### Work function, surface energy, mean nearest-neighbour distance and density of states near the Fermi level of films with (001) faces that contain copper

Using r2SCAN in VASP, we computed the work function, surface energy, mean nearest-neighbour distance and density of states near the Fermi level of 15 films with (001) faces that contain copper. The table summarizes what came out.

| crystal | crystal structure | film | work function (eV) | surface energy (J/m²) | mean nearest-neighbour distance (Å) | DOS within 0.2 eV of the Fermi level (states/eV per atom) |
|---|---|---|---|---|---|---|
| Cu6Ag(001) | C2/m | 11.5 Å | 4.229 | 1.892 | 2.496 | 0.27 |
| CuAg(001) | P2_1/m | 12.0 Å | 4.329 | 1.193 | 2.560 | 0.29 |
| CuAgSn(001) | I4/mmm | 12.6 Å | 4.373 | 0.505 | 2.704 | 0.31 |
| Cu5Pt(001) | P2/m | 12.5 Å | 4.894 | 1.714 | 2.526 | 0.36 |
| Ga2Cu(001) | P4/mmm | 17.3 Å | 4.800 | 1.109 | 2.565 | 0.36 |
| MgAl2Cu(001) | Cmcm | 7.0 Å | 4.049 | 1.563 | 2.471 | 0.37 |
| Cu2Pt(001) | P2_1/m | 12.8 Å | 5.200 | 1.383 | 2.559 | 0.40 |
| CuS2(001) | Pa-3 | 11.4 Å | 5.299 | 0.296 | 2.149 | 0.50 |
| Ni2Cu5(001) | C2/m | 14.9 Å | 4.668 | 2.081 | 2.467 | 0.59 |
| TiCu2(001) | Cmcm | 4.4 Å | 4.573 | 1.729 | 2.510 | 0.64 |
| TiCu(001) | P4/nmm | 17.5 Å | 4.240 | 2.694 | 2.576 | 0.88 |
| BaCuO2(001) | Cmcm | 6.0 Å | 2.965 | 0.856 | 2.062 | 0.90 |
| Ni2Cu3(001) | C2/m | 7.9 Å | 4.434 | 2.559 | 2.415 | 1.00 |
| Ti2AlCu(001) | P2_1/m | 15.0 Å | 4.120 | 2.555 | 2.621 | 1.18 |
| Ti2Cu(001) | I4/mmm | 15.9 Å | 3.969 | 2.807 | 2.676 | 1.21 |

The largest mean nearest-neighbour distance in the table belongs to CuAgSn(001), and the smallest mean nearest-neighbour distance belongs to BaCuO2(001). The surface energy and the mean nearest-neighbour distance of these crystals do not follow each other in any clear way.